# Crystals of space group Pmm2: mean nearest-neighbour distance and minimum direct gap from calculation

Listed here are 14 crystals of space group Pmm2 together with their mean nearest-neighbour distance and minimum direct gap, which were obtained from PBE+D3(BJ) calculations in VASP. The mean atomic mass is not a calculated result but follows directly from the chemical formula.

\begin{tabular}{lrrr}
\hline
crystal & mean atomic mass (u) & mean nearest-neighbour distance (Å) & minimum direct gap (eV) \\
\hline
Ti2BrN2Cl & 40 & 2.174 & 0.584 \\
Cd2Hg2I5Cl3 & 114 & 2.702 & 1.200 \\
BNO2 & 14 & 1.442 & 0.355 \\
Zn3HgTe2Se2 & 101 & 2.548 & 0.306 \\
Hf2BrN2Cl & 83 & 2.302 & 2.148 \\
AlB3As4 & 45 & 2.011 & 0.611 \\
ZnBeTeSe & 70 & 2.467 & 1.439 \\
NaAuICl & 96 & 2.655 & 1.282 \\
W3MoSe8 & 107 & 2.533 & 1.050 \\
MgPbI2Br2 & 108 & 2.794 & 2.524 \\
MgSn5O6 & 59 & 2.149 & 1.564 \\
Zr2BrN2Cl & 54 & 2.321 & 1.826 \\
TiCdCl2O2 & 44 & 2.162 & 2.199 \\
ZrHfTeO3 & 74 & 2.174 & 1.300 \\
\hline
\end{tabular}

Within this set, the minimum direct gap does not follow the mean nearest-neighbour distance in any obvious way. A mean minimum direct gap of 1.770 eV is found for the 4 entries that contain bromine, while the remaining entries give 1.131 eV. Despite nearly equal mean nearest-neighbour distance (2.174 Å for Ti2BrN2Cl, 2.162 Å for TiCdCl2O2), these two crystals differ clearly in minimum direct gap (0.584 eV and 2.199 eV). Along the series Ti2BrN2Cl 0.584 eV, Zr2BrN2Cl 1.826 eV, Hf2BrN2Cl 2.148 eV, where one element moves down its group, the minimum direct gap increases at each step.